### Computed degree of spin polarisation near the Fermi level, density of states near the Fermi level and maximum atomic spin moment for a set of crystals of space group P-6m2

The table lists the degree of spin polarisation near the Fermi level, density of states near the Fermi level and maximum atomic spin moment of 13 crystals of space group P-6m2, calculated with PBE in FLEUR. The atomic positions and cell shapes come from an earlier relaxation with PBEsol.

\begin{tabular}{lrrr}
\hline
crystal & degree of spin polarisation (\%) & DOS within 0.2 eV of the Fermi level (states/eV per atom) & max. spin moment of an atom (μB) \\
\hline
DyFePt4 & 76.9 & 3.17 & 4.7 \\
DyFeNi4 & 71.2 & 1.61 & 4.7 \\
CoNi2Ru & 34.9 & 1.36 & 1.8 \\
CoW6Mo & 16.8 & 1.24 & 0.7 \\
CoNi2Pd & 70.4 & 1.22 & 1.8 \\
Co3Ir & 4.4 & 1.21 & 1.7 \\
HgRu4Pb & 14.9 & 1.19 & 0.9 \\
Fe2AsI & 54.2 & 1.00 & 1.9 \\
CoRu3 & 11.9 & 0.89 & 1.2 \\
Mn3Fe3Pb2 & 22.7 & 0.76 & 2.0 \\
AlCo3 & 30.7 & 0.75 & 1.7 \\
CoCu2Ag & 48.7 & 0.66 & 1.7 \\
Al3Co & 12.2 & 0.59 & 0.5 \\
\hline
\end{tabular}

Crystals with a higher degree of spin polarisation near the Fermi level tend to have a larger maximum atomic spin moment. A deviation: CoW6Mo has degree of spin polarisation near the Fermi level 16.8 % and maximum atomic spin moment 0.7 μB, while Co3Ir has degree of spin polarisation near the Fermi level 4.4 % and maximum atomic spin moment 1.7 μB. Although the degree of spin polarisation near the Fermi level of CoW6Mo is higher, its maximum atomic spin moment is smaller. Although DyFeNi4 and CoNi2Pd nearly agree in degree of spin polarisation near the Fermi level, at 71.2 % and 70.4 %, their values of maximum atomic spin moment are distinct: 4.7 μB and 1.8 μB. The degree of spin polarisation near the Fermi level ranges from 4.4 % for Co3Ir to 76.9 % for DyFePt4.